### Calculated maximum atomic spin moments for crystals of space group P6_3mc

Here we have 7 crystals of space group P6_3mc, and the table gives their maximum atomic spin moments as we calculate them with PBEsol in Quantum ESPRESSO. We don't compute the mean atomic mass. It follows directly from the chemical formula.

```
crystal   mean atomic mass (u)  max. spin moment of an atom (μB)
TaMnFe4                     77                             3.003
ZrHfMn4                     82                             0.780
MnFe4W                      77                             2.658
Zn2Co3O8                    34                             0.605
NbMnFe4                     62                             3.047
TiSn                        83                             0.833
BaMnO3                      48                             2.393
```

NbMnFe4 has the largest maximum atomic spin moment in the table, 3.047 μB, and Zn2Co3O8 has the smallest, 0.605 μB. We find no clear link between mean atomic mass and maximum atomic spin moment across this table.